### The maximum zone-centre phonon frequency without LO shift, volume per atom and minimum optical phonon frequency of crystals that contain phosphorus

The table below lists the maximum zone-centre phonon frequency without LO shift, volume per atom and minimum optical phonon frequency of 12 crystals that contain phosphorus, all calculated with PBE+D3(BJ) in SIESTA.

| crystal | structure | max. phonon at Γ, no LO shift (cm⁻¹) | volume per atom (Å³) | min. optical phonon at Γ (cm⁻¹) |
|---|---|---|---|---|
| GaBP2 | P-4m2 | 690.5 | 15.70 | 164.1 |
| Al3InP4 | P-43m | 436.7 | 21.72 | 90.5 |
| Al2AsP | R3m | 429.3 | 21.78 | 86.1 |
| InBAsP | R3m | 720.2 | 19.60 | 70.2 |
| Ga2AsP | P3m1 | 354.7 | 21.89 | 66.0 |
| GaInP2 | R3m | 354.2 | 23.30 | 61.2 |
| GaInAsP | R3m | 319.0 | 24.73 | 50.0 |
| KPb2PCl2 | P-6m2 | 238.6 | 28.82 | 42.2 |
| GaInSbP | P3m1 | 330.2 | 27.65 | 42.1 |
| Cd2PI | R3m | 299.9 | 31.11 | 37.7 |
| In5As4P | R3m | 311.7 | 28.26 | 30.8 |
| Ba3ZnP2S | P4/mmm | 406.4 | 32.61 | 24.1 |

On the whole, crystals with a larger volume per atom have a lower minimum optical phonon frequency, though the rule is not strict. The trend is not without exceptions. The volume per atom of Al3InP4 is larger than that of InBAsP, 21.72 Å³ compared with 19.60 Å³, but the minimum optical phonon frequency of Al3InP4 is higher: 90.5 cm⁻¹ against 70.2 cm⁻¹.